### Table of Fermi velocity and formation energy for crystals that contain bismuth

The following table covers 8 crystals that contain bismuth. The Fermi velocity and formation energy given there were calculated in the unnamed plane-wave code with PBE.

| crystal | mean Fermi velocity (×10⁵ m/s) | formation energy (eV/atom) |
|---|---|---|
| TiCo2Bi (Heusler) | 1.404 | 0.07 |
| PbBi (WC type) | 10.911 | 0.05 |
| RhBi (NiAs type) | 5.960 | -0.15 |
| Ag2SnBi (P-6m2) | 10.241 | 0.13 |
| CuAuSnBi (P3m1) | 7.928 | -0.04 |
| ZnSiBi2 (R3m) | 4.931 | 0.25 |
| MgRuBiP (R3m) | 4.767 | -0.06 |
| HfPdBi (I4mm) | 5.304 | -0.33 |

The formation energy is highest for ZnSiBi2 and lowest for HfPdBi, at 0.25 eV/atom and -0.33 eV/atom. The formation energy does not follow the Fermi velocity in any clear way here.